**Calculated distance to the site's neighbours and change in volume per atom of indium-doped crystals**

We calculated the distance to the site's neighbours and change in volume per atom of 12 indium-doped crystals with MACE-MPA-0, using MACE, and collected the results in the table below.

| crystal | crystal structure | defect | mean distance to neighbours (Å) | change in volume (%) |
|---|---|---|---|---|
| LiNbO3 | R3c | In-doped, cell of 40 atoms | 2.203 | 1.66 |
| Si9Ge | Cm | In-doped, cell of 30 atoms | 2.555 | 2.38 |
| Al2GaN3 | Pm | In-doped, cell of 24 atoms | 2.109 | 2.77 |
| MgSiN2 | P3m1 | In-doped, cell of 36 atoms | 2.101 | 2.22 |
| Si | diamond | In-doped, cell of 54 atoms | 2.536 | 1.37 |
| Ga2HgS4 | I-4 | In-doped, cell of 35 atoms | 2.523 | -0.44 |
| Ca2CuO3 | Immm | In-doped, cell of 30 atoms | 2.068 | 3.19 |
| Mg2ZnCdO4 | Amm2 | In-doped, cell of 32 atoms | 2.116 | 2.48 |
| MgZn3O4 | Pm-3m | In-doped, cell of 32 atoms | 2.193 | 2.56 |
| AlPt3 | Cu3Au type | In-doped, cell of 32 atoms | 2.843 | 1.30 |
| Si2GeN4 | P1 | In-doped, cell of 28 atoms | 2.061 | 2.82 |
| ZnHgS2 | P3m1 | In-doped, cell of 36 atoms | 2.537 | 1.64 |

The range of change in volume per atom runs from -0.44 % for In-doped Ga2HgS4 up to 3.19 % for In-doped Ca2CuO3. Crystals with a larger change in volume per atom tend to have a smaller distance to the site's neighbours. In-doped Si9Ge and In-doped Ga2HgS4 run the other way. The change in volume per atom of In-doped Si9Ge, at 2.38 %, is larger than the -0.44 % of In-doped Ga2HgS4, yet the distance to the site's neighbours of In-doped Si9Ge is larger, at 2.555 Å against 2.523 Å.